## Computed values of density and density of states near the Fermi level for crystals that contain tantalum

Listed below are the density and density of states near the Fermi level of 10 crystals that contain tantalum. None of the values is taken from experiment: each was calculated with SCAN, with GPAW used for the runs.

```
crystal,structure,density (g/cm³),DOS within 0.2 eV of the Fermi level (states/eV per atom)
TaPtRu2,Heusler,16.135,1.2
TaVW2,Pmmm,16.125,0.9
TaGe,zinc blende,8.728,0.7
TaSi,I-4m2,10.563,0.5
TaRuGe,P-6m2,13.067,0.5
TaC,P6_3/mmc,12.427,0.4
TaC,rock salt,14.580,0.3
TaS4,P4/mcc,5.508,0.2
TaNbAsP,Imm2,9.603,0.1
TaAl3,I4/mmm,7.009,0.1
```

The density ranges from 5.508 g/cm³ for TaS4 to 16.135 g/cm³ for TaPtRu2. Crystals with a higher density of states near the Fermi level are generally found to have a higher density as well, although the trend is not followed in every case. The trend does not hold for TaGe and TaC (rock salt): although TaGe has the higher density of states near the Fermi level of the two (0.7 states/eV per atom against 0.3 states/eV per atom), its density of 8.728 g/cm³ is lower than the 14.580 g/cm³ of TaC (rock salt).